For 8 crystals of space group Fm-3m that contain oxygen, the table lists band gaps as calculated at the G0W0@PBEsol level in VASP. Structural relaxation was done separately, with r2SCAN, before these runs. Unlike the other columns, the mean atomic mass is fixed by the formula.

| crystal | band gap (eV) | mean atomic mass (u) |
|---|---|---|
| Ba2TiSnO6 | 4.755 | 53.7 |
| Ba2YNbO6 | 4.525 | 55.2 |
| Sr2HfTiO6 | 4.314 | 49.8 |
| Ba2HfTiO6 | 4.074 | 59.7 |
| Ba2ZrTiO6 | 3.978 | 51.0 |
| Ba2TiSiO6 | 3.935 | 44.7 |
| K2TaNbO6 | 3.015 | 44.8 |
| ZrTiSn2O6 | 2.139 | 47.3 |

Crystals with a higher mean atomic mass mostly have a larger band gap as well. Ba2HfTiO6 goes against this. Its mean atomic mass is higher than that of Ba2TiSnO6 (59.7 u against 53.7 u), yet its band gap is smaller (4.074 eV against 4.755 eV).